## Notes on mean nearest-neighbour distance, density and band gap of crystals of space group Cm

This table holds the mean nearest-neighbour distance, density and band gap of 8 crystals of space group Cm, calculated with PBE+D3(BJ) in the unnamed plane-wave code. The mean atomic mass needs no calculation beyond the formula itself.

```json
[
  {"crystal": "Bi4Sb2Te9", "mean nearest-neighbour distance (Å)": 3.0653, "mean atomic mass (u)": 149, "density (g/cm³)": 7.5, "band gap (eV)": 0.151},
  {"crystal": "VMo3SeS7", "mean nearest-neighbour distance (Å)": 2.3833, "mean atomic mass (u)": 54, "density (g/cm³)": 5.1, "band gap (eV)": 0.000},
  {"crystal": "As4SeS5", "mean nearest-neighbour distance (Å)": 2.4025, "mean atomic mass (u)": 54, "density (g/cm³)": 4.3, "band gap (eV)": 0.794},
  {"crystal": "Zr2Se3S", "mean nearest-neighbour distance (Å)": 2.6168, "mean atomic mass (u)": 75, "density (g/cm³)": 5.3, "band gap (eV)": 0.186},
  {"crystal": "Ga2SbBr", "mean nearest-neighbour distance (Å)": 2.6131, "mean atomic mass (u)": 85, "density (g/cm³)": 5.0, "band gap (eV)": 0.633},
  {"crystal": "InBiTe2S", "mean nearest-neighbour distance (Å)": 2.8778, "mean atomic mass (u)": 122, "density (g/cm³)": 7.0, "band gap (eV)": 0.249},
  {"crystal": "SnTeICl", "mean nearest-neighbour distance (Å)": 2.8550, "mean atomic mass (u)": 102, "density (g/cm³)": 4.9, "band gap (eV)": 0.000},
  {"crystal": "BiSb3TeSe4S", "mean nearest-neighbour distance (Å)": 2.6806, "mean atomic mass (u)": 105, "density (g/cm³)": 6.3, "band gap (eV)": 0.291}
]
```

Similar mean nearest-neighbour distance does not mean similar band gap here: Zr2Se3S (2.6168 Å, 0.186 eV) and Ga2SbBr (2.6131 Å, 0.633 eV). I see no clear relation between mean nearest-neighbour distance and band gap in this table.

I keep in mind that calculations like these say nothing about whether each crystal can be made, and some exist only on paper.